**Crystals that contain cadmium: density, volume per atom and band gap**

I run PBE+D3(BJ) calculations in Quantum ESPRESSO for 10 crystals that contain cadmium, and the table shows the resulting density, volume per atom and band gap. Unlike the other columns, the mean atomic mass follows directly from the formula.

| crystal | structure | density (g/cm³) | mean atomic mass (u) | volume per atom (Å³) | band gap (eV) |
|---|---|---|---|---|---|
| Ca3CdF8 | Pm-3m | 3.91 | 32 | 13.607 | 5.017 |
| In2CdSiO6 | P-6m2 | 6.01 | 47 | 12.875 | 0.000 |
| Ba3CdF8 | Pm-3m | 5.10 | 56 | 18.351 | 4.558 |
| In2Cd2O5 | P-3m1 | 7.36 | 59 | 13.407 | 0.444 |
| CdO | rock salt | 8.02 | 64 | 13.297 | 0.000 |
| CdS | NiAs type | 5.90 | 72 | 20.331 | 0.657 |
| Cd2Au2O5 | P-3m1 | 9.93 | 78 | 12.981 | 0.000 |
| CdBr2 | P-4m2 | 4.53 | 91 | 33.261 | 2.403 |
| Cd2TeSe | P3m1 | 5.66 | 108 | 31.657 | 0.195 |
| Cd2AsPTe6 | Cm | 5.97 | 110 | 30.504 | 0.000 |

Of all the crystals here, CdBr2 comes out with the largest volume per atom (33.261 Å³), while In2CdSiO6 has the smallest (12.875 Å³). I see a tendency for the density to be lower in crystals whose volume per atom is larger. Compare Cd2TeSe with Ca3CdF8. The volume per atom is 31.657 Å³ for Cd2TeSe and 13.607 Å³ for Ca3CdF8. The density is 5.66 g/cm³ and 3.91 g/cm³. So Cd2TeSe has the larger volume per atom and yet the higher density. The higher density of Cd2TeSe comes from its heavier atoms. They average 108 u, while those of Ca3CdF8 average 32 u, and this more than makes up for the larger volume per atom of Cd2TeSe.